## Crystals of space group P6_3/mmc compared by density of states near the Fermi level and density

Calculated values of density of states near the Fermi level and density for 10 crystals of space group P6_3/mmc follow. All runs used AM05 in SIESTA.

| crystal | DOS within 0.2 eV of the Fermi level (states/eV per atom) | density (g/cm³) |
|---|---|---|
| Ta2GaC | 0.374 | 13.171 |
| Rh | 1.457 | 12.629 |
| Hf2S | 0.456 | 11.438 |
| Cu | 0.304 | 9.455 |
| NaBi3 | 0.482 | 8.937 |
| Sc2Pb | 1.625 | 7.147 |
| Zr2S | 0.449 | 6.012 |
| PbSbS2 | 0.339 | 5.917 |
| NbP | 0.491 | 5.439 |
| Ti2S | 0.700 | 4.541 |

Across these entries, density and density of states near the Fermi level vary without a clear connection. The highest density of states near the Fermi level belongs to Sc2Pb, the lowest to Cu. Moving one element down its group gives Ti2S 0.700 states/eV per atom, Zr2S 0.449 states/eV per atom, Hf2S 0.456 states/eV per atom. The density of states near the Fermi level changes direction along the way.